Runs with GLLB-SC in GPAW give the minimum direct gaps of 8 crystals that contain oxygen shown below. The geometries are those relaxed beforehand with LDA. The calculations do not produce the mean atomic mass. The formula determines it.

```
crystal,minimum direct gap (eV),mean atomic mass (u)
Na3ClO (Pm-3m),6.23,24.1
MgZnO2 (R-3m),5.49,30.4
ZrO2 (P4_2/nmc),7.33,41.1
Zr2HfTiO8 (Pmm2),4.98,44.7
SnO2 (Fd-3m),4.85,50.2
Ta2O5 (Pmm2),4.87,63.1
PbZrO3 (P4mm),4.57,69.3
HfTiPb2O6 (P4mm),4.44,73.7
```

Of all entries, ZrO2 has the largest minimum direct gap, 7.33 eV, and HfTiPb2O6 the smallest, 4.44 eV. A higher mean atomic mass mostly comes with a smaller minimum direct gap. Compare ZrO2 with Na3ClO: the mean atomic mass of ZrO2 is higher at 41.1 u (against 24.1 u), but its minimum direct gap of 7.33 eV is larger than the 6.23 eV of Na3ClO.